## Summary of maximum gap near the Fermi level, maximum shift of a host atom and outward shift of the neighbours for point defects in crystals that contain tellurium

Listed are 17 point defects in crystals that contain tellurium with their maximum gap near the Fermi level, maximum shift of a host atom and outward shift of the neighbours, as calculated by PBEsol in GPAW 26.7.0.

| crystal | crystal structure | defect | max. gap near the Fermi level (eV) | max. shift of a host atom (Å) | mean outward shift of neighbours (Å) |
|---|---|---|---|---|---|
| Ga2TeSe | – | Te-on-Ga antisite (next to 1 Ga and 3 Te), sheet, cell of 36 atoms | 0.32 | 0.911 | 0.242 |
| BiSbTe3 | – | Sb vacancy, sheet, cell of 19 atoms | 0.94 | 0.840 | 0.190 |
| GaTe | – | Ga vacancy (site 3 of 3), sheet, cell of 35 atoms | 0.56 | 0.834 | -0.247 |
| GeTe | R3m | Te vacancy, +1.6% biaxial strain in the (0001) plane, cell of 31 atoms | 0.43 | 0.750 | -0.216 |
| Zn7Te3Se2S2 | Cm | Se vacancy (site 2 of 2), cell of 27 atoms | 1.15 | 0.822 | -0.081 |
| Cd4TeSe3 | P-43m | Te vacancy, cell of 31 atoms | 1.13 | 0.751 | -0.457 |
| Bi2Sb2Te3Se3 | – | Se-on-Sb antisite (3-fold site), sheet, cell of 20 atoms | 0.34 | 0.797 | 0.133 |
| ZnTe | P6_222 | Zn vacancy, cell of 23 atoms | 0.57 | 0.171 | -0.137 |
| SrBi2Te4 | – | Te vacancy (6-fold site), sheet, cell of 27 atoms | 0.46 | 0.339 | -0.115 |
| Zn2TeSe | R3m | Te vacancy, cell of 27 atoms | 1.12 | 0.759 | -0.391 |
| TeO2 | P4_12_12 | O vacancy, cell of 23 atoms | 1.52 | 0.256 | -0.131 |
| Cd2TeSe | P-4m2 | Te vacancy, +2% biaxial strain in the (001) plane, cell of 31 atoms | 0.97 | 0.864 | -0.131 |
| BiSbTe2S | – | Sb-on-Te antisite (next to 1 Bi and 2 Sb), sheet, cell of 20 atoms | 0.63 | 0.175 | -0.077 |
| Zn6TeSeS4 | P3m1 | S vacancy (site 2 of 4), cell of 35 atoms | 0.25 | 0.749 | -0.063 |
| Zn2HgTe2Se | P3m1 | Te vacancy (next to 3 Hg and 1 Zn), cell of 23 atoms | 0.24 | 0.723 | -0.390 |
| Rb2Te | antifluorite | Te vacancy, cell of 23 atoms | 1.34 | 0.061 | 0.061 |
| Pb4TeSeS2 | C2/m | S-on-Se antisite, cell of 32 atoms | 0.28 | 0.069 | -0.059 |

At the ends of the range of the outward shift of the neighbours stand the Te-on-Ga antisite in Ga2TeSe (0.242 Å) and the Te vacancy in Cd4TeSe3 (-0.457 Å). Within this set, the outward shift of the neighbours cannot be inferred from the maximum gap near the Fermi level, as no clear relation between them is seen. The Se vacancy in Zn7Te3Se2S2 and the Te vacancy in Cd4TeSe3 have nearly the same maximum gap near the Fermi level (1.15 eV and 1.13 eV) but clearly different values of the outward shift of the neighbours (-0.081 Å and -0.457 Å).